The table below lists the bulk modulus and density of 9 crystals that contain nitrogen, calculated with r2SCAN in the unnamed code.

```
crystal    structure  bulk modulus (GPa)  density (g/cm³)
Ti3AlN4         R-3m               286.6            5.104
Sc2InN3       I4/mmm               202.5            5.777
YAl2N3         P-3m1               218.2            4.951
TiMoN2        P4/mmm               322.8            7.288
Sc3TiN4        Pm-3m               231.9            4.582
Zr3N4          I-43d               126.5            4.933
Zr2TiNbN4     P4/mmm               281.8            7.057
NbMo2CN2       P-6m2               357.3            8.646
TaV2N3           R32               350.5            9.633
```

Crystals with a higher density mostly have a higher bulk modulus as well, though not in every case. Against the tendency, Sc2InN3 shows a higher density than Sc3TiN4 (5.777 g/cm³ vs. 4.582 g/cm³), while its bulk modulus is lower (202.5 GPa vs. 231.9 GPa). The highest bulk modulus in the table belongs to NbMo2CN2 (357.3 GPa), the lowest to Zr3N4 (126.5 GPa).